# Crystals of space group P6/mmm and their shear modulus, elastic constant C11 and Debye temperature

Here we collect 16 crystals of space group P6/mmm. For each one the table gives the shear modulus, elastic constant C11 and Debye temperature, calculated with PBEsol using the unnamed code.

| crystal | shear modulus (GPa) | C11 (GPa) | elastic Debye temperature (K) |
|---|---|---|---|
| MgB2 | 119 | 428 | 1033.6 |
| HfNbB4 | 239 | 615 | 789.2 |
| WO3 | 117 | 390 | 572.2 |
| Al3Mo4 | 104 | 344 | 504.7 |
| GaCo3Ge2 | 93 | 293 | 473.5 |
| ThRu3Si2 | 96 | 338 | 405.0 |
| LuRu3Si2 | 88 | 288 | 405.0 |
| GaRh3Ge2 | 82 | 281 | 399.1 |
| Mn3Ge2Pb | 83 | 263 | 397.6 |
| HfAl2 | 66 | 187 | 379.8 |
| GaIr3Ge2 | 84 | 314 | 329.8 |
| GaRu3Ge2 | 50 | 239 | 317.1 |
| IrSn | 86 | 310 | 314.1 |
| ThZn2 | 40 | 165 | 245.1 |
| ThAg2 | 41 | 178 | 226.4 |
| LaAg2 | 20 | 121 | 179.6 |

HfNbB4 comes out on top in elastic constant C11, at 615 GPa, while LaAg2 sits at the bottom with 121 GPa. On the whole, a higher shear modulus goes with a higher elastic constant C11 in this table. Expect some exceptions. Not every pair follows this. For GaCo3Ge2 the shear modulus is 93 GPa and the elastic constant C11 is 293 GPa. For GaIr3Ge2 they are 84 GPa and 314 GPa. So the higher shear modulus here comes with the lower elastic constant C11.